Below are calculated values of the maximum atomic spin moment, defect formation energy and maximum gap near the Fermi level for 12 hydrogen interstitials. The method throughout was r2SCAN, run in the unnamed plane-wave code.

| crystal | crystal structure | defect | max. spin moment of an atom (μB) | defect formation energy (eV) | max. gap near the Fermi level (eV) |
|---|---|---|---|---|---|
| BaMn2Sb2 | I4/mmm | H interstitial, cell of 26 atoms | 4.16 | 0.695 | 0.285 |
| Rb2MnS2 | Ibam | H interstitial, cell of 31 atoms | 4.22 | 1.097 | 1.484 |
| CsAgC2 | P4_2/mmc | H interstitial, cell of 33 atoms | 0.22 | 1.144 | 2.026 |
| MnS | R-3m | H interstitial, cell of 29 atoms | 4.30 | 2.023 | 1.414 |
| LaYGeO5 | Pc | H interstitial, cell of 33 atoms | 0.13 | 2.118 | 2.587 |
| Y2O3 | R-3c | H interstitial, cell of 31 atoms | 0.41 | 2.358 | 2.119 |
| Si2N2O | Cmc2_1 | H interstitial, cell of 41 atoms | 0.72 | 2.442 | 3.738 |
| CsHgF3 | P4/mmm | H interstitial, +2% biaxial strain in the (001) plane, cell of 31 atoms | 0.71 | 2.526 | 1.079 |
| ThCl4 | I4_1/amd | H interstitial, cell of 31 atoms | 0.20 | 2.837 | 4.174 |
| GeSiC2 | P3m1 | H interstitial, cell of 37 atoms | 0.07 | 3.275 | 1.774 |
| AlBN2 | Pmc2_1 | H interstitial, cell of 65 atoms | 0.16 | 3.352 | 2.746 |
| ScAlO3 | R3c | H interstitial, cell of 71 atoms | 0.09 | 3.599 | 5.280 |

There is a general tendency in the table for a higher defect formation energy to go with a smaller maximum atomic spin moment, although it does not hold for every pair. It does not hold for the H interstitial in Si2N2O against the H interstitial in CsAgC2: defect formation energy 2.442 eV against 1.144 eV, but maximum atomic spin moment 0.72 μB against 0.22 μB, so the maximum atomic spin moment of the H interstitial in Si2N2O is larger. Of the crystals listed, 3 contain manganese. Their mean maximum atomic spin moment is 4.23 μB, whilst the others come to 0.30 μB.

The energies listed are for neutral defects, referenced to the pure elements for the atoms added or removed.